# Crystals that contain palladium compared by volume per atom and density

Here we collect calculated volume per atom and density for 13 crystals that contain palladium. The calculations used r2SCAN and were run in VASP. The mean atomic mass in the table is not a result of the calculations. It follows directly from the formula.

```
crystal               volume per atom (Å³)  mean atomic mass (u)  density (g/cm³)
Ni2Pd2Pt2Si3 (Amm2)                   13.5                    89           10.997
AuPd5C2 (C2)                          13.6                    94           11.506
CoPdRuSi6 (Imm2)                      14.1                    48            5.672
Al3GaPd4 (R3)                         14.5                    72            8.268
NiPdIrRuSi8 (P2/m)                    14.7                    57            6.410
Pd2Mo (Immm)                          14.9                   103           11.504
AuPd (P4/mmm)                         16.2                   152           15.542
AuPd (P-3m1)                          16.4                   152           15.378
InPd (P-3m1)                          19.6                   111            9.354
BaPdS2O (Cmcm)                        20.3                    65            5.298
Hf2Pd (antifluorite)                  22.0                   154           11.679
PdPt3Te5Se3 (R3)                      22.7                   131            9.529
PdSb (zinc blende)                    26.4                   114            7.170
```

AuPd (P4/mmm) has the highest density in the table (15.542 g/cm³), and BaPdS2O the lowest (5.298 g/cm³). Crystals with a higher density mostly have a higher mean atomic mass as well, though this is a tendency and not a strict rule. Ni2Pd2Pt2Si3 and PdSb go against this trend. Ni2Pd2Pt2Si3 has the higher density of the two (10.997 g/cm³ against 7.170 g/cm³), yet its mean atomic mass (89 u) is lower than that of PdSb (114 u). Even though its atoms are heavier, PdSb ends up less dense than Ni2Pd2Pt2Si3. The reason is that each atom in PdSb takes up more room, 26.4 Å³ compared with 13.5 Å³. If we separate out the 3 crystals that contain gold, their mean density comes to 14.142 g/cm³, against 8.588 g/cm³ for the rest. Pd2Mo and Hf2Pd have nearly the same density (11.504 g/cm³ and 11.679 g/cm³) but clearly different mean atomic masses: 103 u and 154 u.

These results do not establish that every crystal listed can be made. Some exist only as computed structures.